For this exercise I calculated the effective electron mass and band gap of 10 crystals that contain titanium with revTPSS, running VASP 6.6.1, and collected the results in the table below. I took crystal structures that had already been relaxed with r2SCAN. The formula alone fixes the mean atomic mass, so this column does not depend on the calculations.

| crystal | electron mass (mₑ) | mean atomic mass (u) | band gap (eV) |
|---|---|---|---|
| Ba2TiPbO6 (Pmm2) | 0.28 | 62.57 | 0.442 |
| Ba2TiPbO6 (P4/mmm) | 0.29 | 62.57 | 0.917 |
| Ti2InAgO6 (I-42m) | 0.37 | 41.44 | 1.020 |
| Ba3ZrTi2O9 (Cmmm) | 0.63 | 49.53 | 2.158 |
| Ba3HfTi2O9 (P-3m1) | 0.64 | 55.35 | 2.252 |
| Sr3HfTiO7 (I4mm) | 0.66 | 50.10 | 1.968 |
| Zr2HfTiO8 (C222) | 0.85 | 44.73 | 3.116 |
| Ba3Ti2SnO9 (Cmmm) | 2.20 | 51.36 | 2.412 |
| TiSiO4 (P321) | 2.34 | 23.32 | 3.823 |
| LiTiSnBiO6 (R3) | 2.89 | 47.85 | 2.316 |

Crystals with a larger band gap mostly have a larger effective electron mass as well. There are exceptions, such as Zr2HfTiO8 and LiTiSnBiO6: Zr2HfTiO8 has the larger band gap (3.116 eV against 2.316 eV), yet its effective electron mass is smaller (0.85 mₑ against 2.89 mₑ).